The c-axis product of resistivity and mean free path and elastic constant C12 of crystals of space group P4/mmm

The table below lists the c-axis product of resistivity and mean free path and elastic constant C12 of 8 crystals of space group P4/mmm, all calculated with r2SCAN in the unnamed code.

| crystal | c-axis product of resistivity and mean free path (×10⁻¹⁶ Ω m²) | C12 (GPa) |
|---|---|---|
| Ti3Cu2Mo | 13.83 | 129 |
| NbWSi4 | 57.26 | 137 |
| Al2NiRu | 17.97 | 138 |
| Ta3Nb | 4.19 | 150 |
| HfTaC2 | 9.06 | 175 |
| NbW3 | 9.54 | 223 |
| Ta3Ru2W | 28.41 | 242 |
| Ta2IrW | 12.46 | 256 |

The elastic constant C12 ranges from 129 GPa for Ti3Cu2Mo to 256 GPa for Ta2IrW. In this table, the elastic constant C12 shows no clear dependence on the c-axis product of resistivity and mean free path. The 4 crystals that contain tungsten have a mean elastic constant C12 of 214 GPa, compared with 148 GPa for the rest.